### Bulk modulus and band gap for a set of crystals that contain zinc

For this exercise we took 10 crystals that contain zinc and calculated their bulk modulus and band gap with PBEsol, using the unnamed code. The results are in the table. We did not calculate the mean atomic mass. It came straight from the formula of each crystal.

| crystal | bulk modulus (GPa) | mean atomic mass (u) | band gap (eV) |
|---|---|---|---|
| ZnSnSb2 (P-4m2) | 48 | 106.90 | 0.00 |
| CdZnS2 (P3m1) | 67 | 60.48 | 1.33 |
| MgZn2 (P6_3/mmc) | 73 | 51.69 | 0.00 |
| Ca2ZnN2 (I4/mmm) | 86 | 34.71 | 0.66 |
| ZnF2 (rutile) | 108 | 34.46 | 3.45 |
| MgZnO2 (P3m1) | 130 | 30.42 | 1.71 |
| AuZn (CsCl type) | 143 | 131.18 | 0.00 |
| MgZnO2 (R-3m) | 172 | 30.42 | 2.58 |
| InGaZnO4 (R3m) | 172 | 44.85 | 1.17 |
| ZnAl2O4 (spinel) | 202 | 26.19 | 3.98 |

As a rule, a higher mean atomic mass went along with a smaller band gap in this table. The rule was a tendency, and it had exceptions. Not all crystals followed this. Compared with Ca2ZnN2, CdZnS2 had a higher mean atomic mass, 60.48 u against 34.71 u, and still a larger band gap, 1.33 eV against 0.66 eV. The 4 crystals that contain oxygen had a mean band gap of 2.36 eV. For the other crystals the mean was 0.91 eV.